A comparison of Fermi velocity and density of states near the Fermi level among crystals of three elements

The table below lists the Fermi velocity and density of states near the Fermi level of 7 crystals of three elements, calculated with rev-vdW-DF2 in CP2K 2026.2. Before these calculations, all structures were relaxed with a different method, r2SCAN. The mean atomic mass column needs no calculation, since it is fixed by the formula of each crystal.

```
crystal	mean Fermi velocity (×10⁵ m/s)	mean atomic mass (u)	DOS within 0.2 eV of the Fermi level (states/eV per atom)
NbCu2Pt (P4/mmm)	3.10	104	1.214
NbPtRh2 (P4/mmm)	3.83	123	0.657
NbPtRu2 (P4/mmm)	4.63	123	0.792
TaWN2 (P-6m2)	5.34	98	0.429
TaWMo (Fmm2)	7.45	154	0.495
NbPtMo2 (P4/mmm)	5.12	120	1.000
Al2WMo (C2/m)	6.47	83	0.519
```

Crystals with a higher density of states near the Fermi level tend to have a lower Fermi velocity, though not without exceptions. The rule does not hold for every pair. Although NbPtMo2 has the higher density of states near the Fermi level (1.000 states/eV per atom, compared with 0.657 states/eV per atom for NbPtRh2), its Fermi velocity of 5.12 ×10⁵ m/s is higher than the 3.83 ×10⁵ m/s of NbPtRh2.

At the two ends of the Fermi velocity range stand TaWMo, at the top with 7.45 ×10⁵ m/s, and NbCu2Pt, at the bottom with 3.10 ×10⁵ m/s. The 4 crystals that contain niobium have a mean Fermi velocity of 4.17 ×10⁵ m/s, compared with 6.42 ×10⁵ m/s for the rest.